# Table of band gap, density, mean nearest-neighbour distance and lattice parameter c for crystals with the wurtzite structure that contain sulfur

We look at 6 crystals with the wurtzite structure that contain sulfur. The table gives their band gap, density, mean nearest-neighbour distance and lattice parameter c. The values were calculated in VASP 6.6.1 with SCAN.

```
crystal  band gap (eV)  density (g/cm³)  mean nearest-neighbour distance (Å)  c (Å)
MgS               4.18            2.086                                2.442  6.439
ZnS               2.78            4.176                                2.325  6.226
InS               0.00            4.421                                2.628  8.205
CdS               1.56            4.751                                2.538  6.754
HgS               0.00            7.506                                2.553  6.821
AuS               0.00            8.966                                2.324  6.748
```

Of all the crystals, AuS has the highest density. It is 8.966 g/cm³. At the other end stands MgS, with 2.086 g/cm³. Crystals with a larger band gap mostly have a lower density. CdS has a larger band gap than InS (1.56 eV against 0.00 eV). Yet its density is higher: 4.751 g/cm³ against 4.421 g/cm³. Going down the group in ZnS 4.176 g/cm³, CdS 4.751 g/cm³, HgS 7.506 g/cm³, the density rises step by step.